The following table gathers 6 crystals of space group P4/nmm that contain fluorine, together with their maximum atomic spin moment and density of states near the Fermi level as calculated at the PBEsol level in VASP.

| crystal | max. spin moment of an atom (μB) | DOS within 0.2 eV of the Fermi level (states/eV per atom) |
|---|---|---|
| BaMnPF | 1.276 | 0.59 |
| SmCoSbF | 5.460 | 2.63 |
| BaMnSbF | 3.419 | 0.64 |
| SmCoPF | 5.395 | 2.31 |
| CaFeSbF | 2.364 | 0.30 |
| SmCoAsF | 5.424 | 2.44 |

The density of states near the Fermi level ranges from 0.30 states/eV per atom for CaFeSbF up to 2.63 states/eV per atom for SmCoSbF. There is a general tendency in the table for the maximum atomic spin moment to increase as the density of states near the Fermi level increases. Contrary to this tendency, BaMnPF has a higher density of states near the Fermi level than CaFeSbF (0.59 states/eV per atom against 0.30 states/eV per atom), while its maximum atomic spin moment is smaller (1.276 μB against 2.364 μB). A useful series is SmCoPF 2.31 states/eV per atom, SmCoAsF 2.44 states/eV per atom, SmCoSbF 2.63 states/eV per atom. Only one element changes, moving down a group, and the density of states near the Fermi level increases every time. If we split the table into the 3 crystals that contain samarium and the remaining ones, the mean density of states near the Fermi level is 2.46 states/eV per atom for the first group and 0.51 states/eV per atom for the second.